The table lists 18 point defects in crystals that contain selenium with their outward shift of the neighbours and maximum shift of a host atom. All values come from Stillinger-Weber calculations run in LAMMPS.

| crystal | crystal structure | defect | mean outward shift of neighbours (Å) | max. shift of a host atom (Å) |
|---|---|---|---|---|
| Hg4Te3Se | P-43m | Se-on-Te antisite, cell of 32 atoms | -0.122 | 0.12 |
| Zn2CdSeS2 | Imm2 | Cd-on-Zn antisite (next to 4 S), cell of 30 atoms | 0.124 | 0.13 |
| ZnCdTeSe | P3m1 | Cd-on-Te antisite, cell of 36 atoms | 0.034 | 0.04 |
| Cd3HgTe2Se2 | P3m1 | Te vacancy (next to 1 Cd and 3 Hg), cell of 31 atoms | -0.059 | 0.09 |
| ZnCdSe2 | P-4m2 | Se vacancy, cell of 31 atoms | -0.005 | 0.08 |
| Zn2SeS | P-4m2 | Se-on-S antisite, cell of 32 atoms | 0.071 | 0.07 |
| Zn3HgTe2Se2 | Pmm2 | Zn vacancy (site 3 of 3), cell of 31 atoms | -0.104 | 0.34 |
| Cd2SeS | P3m1 | S-on-Se antisite (site 2 of 2), cell of 32 atoms | -0.054 | 0.07 |
| Cd6Te2SeS3 | P3m1 | Se-on-Te antisite (site 1 of 2), cell of 36 atoms | -0.121 | 0.14 |
| Hg2SeS | P-4m2 | Hg-on-S antisite, cell of 32 atoms | 0.420 | 0.42 |
| Zn3SeS2 | P3m1 | Se vacancy (site 1 of 2), cell of 35 atoms | -0.074 | 0.10 |
| Zn4SeS3 | P3m1 | Se vacancy, cell of 31 atoms | -0.058 | 0.08 |
| CdHg2Se3 | P3m1 | Hg-on-Se antisite (next to 4 Hg), cell of 24 atoms | 0.312 | 0.43 |
| ZnCd2TeSeS | Pmm2 | Zn-on-Cd antisite (site 1 of 4), cell of 24 atoms | -0.110 | 0.11 |
| ZnHg3Se2S2 | Pmm2 | Zn vacancy, cell of 31 atoms | -0.065 | 0.36 |
| Zn6SeS5 | P3m1 | S vacancy (site 4 of 5), cell of 35 atoms | -0.034 | 0.06 |
| Zn4Te3Se | P-4m2 | Zn vacancy (next to 4 Te), cell of 31 atoms | -0.383 | 0.39 |
| Zn4Te2SeS | Cm | Te-on-S antisite, cell of 32 atoms | 0.204 | 0.21 |

The Hg-on-S antisite in Hg2SeS has the largest outward shift of the neighbours here, 0.420 Å. The Zn vacancy in Zn4Te3Se has the smallest, -0.383 Å. Now compare the maximum shift of a host atom with the outward shift of the neighbours. In this table there is no clear relation between them.